## Computed change in volume per atom and distance to the site's neighbours of point defects in crystals that contain aluminium

Calculated values (PBE, VASP 6.6.1) of the change in volume per atom and distance to the site's neighbours are listed for 11 point defects in crystals that contain aluminium.

| crystal | crystal structure | defect | change in volume (%) | mean distance to neighbours (Å) |
|---|---|---|---|---|
| Al2PN | R3m | 12.5% Si | -1.6 | 1.8321 |
| TaAlPb2O6 | P4/mmm | Nb-doped, cell of 40 atoms | -0.1 | 1.9934 |
| Al3Ga2InN6 | Cm | Zn-doped, cell of 36 atoms | 0.3 | 2.0382 |
| InAlN2 | P3m1 | 25% C | 4.3 | 2.0604 |
| Sc4Al2GaN7 | I4mm | 7.14% C | 0.9 | 2.2180 |
| ScAl3N4 | Pm-3m | S-doped, cell of 32 atoms | 4.8 | 2.3321 |
| AlIn4P5 | R3m | Ti-doped, cell of 30 atoms | -1.0 | 2.4316 |
| Al2GaSb3 | Imm2 | Si-doped, cell of 30 atoms | -1.9 | 2.4627 |
| Ga3AlAs4 | Pm | 16.7% Zn | -0.4 | 2.4642 |
| AlPt3 | Cu3Au type | Zn-doped, cell of 32 atoms | 0.1 | 2.7862 |
| ScAl3 | P4/mmm | 16.7% Ge, −1.5% biaxial strain in the (001) plane | 1.8 | 2.8987 |

ScAl3 with 16.7% Ge has the largest distance to the site's neighbours in the table, 2.8987 Å, and Al2PN with 12.5% Si the smallest, 1.8321 Å. Change in volume per atom and distance to the site's neighbours appear unrelated in these data. For the 5 crystals that contain nitrogen, the distance to the site's neighbours averages 2.0962 Å. For the remaining crystals it averages 2.5061 Å.